**Calculated lattice parameter b and volume per atom of crystals of space group C2**

For 6 crystals of space group C2, the lattice parameter b and volume per atom were calculated with HSE12s, using the unnamed code. The results are given in the table below.

| crystal | b (Å) | volume per atom (Å³) |
|---|---|---|
| Ga2Cu2Te3S | 5.93 | 25.346 |
| Ga2Cu2TeS3 | 5.53 | 21.013 |
| Cu4AgSn | 4.86 | 14.778 |
| Cu4AuSn | 4.84 | 14.712 |
| Cu4PdSn | 4.70 | 14.171 |
| NiCu4Sn | 4.58 | 13.312 |

At the upper end of the lattice parameter b values is Ga2Cu2Te3S, with 5.93 Å. At the lower end is NiCu4Sn, with 4.58 Å. Sorted by lattice parameter b, the crystals fall in exactly the same order as when sorted by volume per atom, with no exceptions.